Calculations with PBEsol in VASP 6.6.1 gave work function, density of states near the Fermi level and surface energy for 11 films with (100) faces that contain boron. The results are listed below.

| crystal | crystal structure | film | work function (eV) | DOS within 0.2 eV of the Fermi level (states/eV per atom) | surface energy (J/m²) |
|---|---|---|---|---|---|
| In2BAsP2(100) | I-4m2 | 5.7 Å | 4.83 | 0.2 | 0.59 |
| AlBP2(100) | C2/m | 11.7 Å | 5.31 | 0.2 | 0.78 |
| NiB(100) | Cmcm | 5.8 Å | 5.18 | 0.4 | 2.69 |
| V3B4(100) | Immm | 7.4 Å | 4.64 | 0.4 | 4.16 |
| LaNi2B2C(100) | I4/mmm | 5.6 Å | 3.86 | 0.5 | 1.96 |
| ScBSe3(100) | I-4m2 | 5.4 Å | 4.83 | 0.5 | 0.81 |
| CoNiB2(100) | Pmn2_1 | 8.9 Å | 5.35 | 0.6 | 3.14 |
| ScVB2(100) | Pmn2_1 | 9.2 Å | 3.62 | 0.6 | 2.71 |
| WMoB2(100) | I-4m2 | 4.7 Å | 4.50 | 0.6 | 3.97 |
| V3B2(100) | P4/mbm | 8.5 Å | 4.22 | 0.7 | 4.31 |
| CoReB(100) | Pnma | 11.1 Å | 5.36 | 0.8 | 3.81 |

Crystals with a higher density of states near the Fermi level mostly have a higher surface energy as well. ScVB2(100) does not follow this. Its density of states near the Fermi level is higher than that of V3B4(100), 0.6 states/eV per atom against 0.4 states/eV per atom. Yet its surface energy is lower: 2.71 J/m² against 4.16 J/m².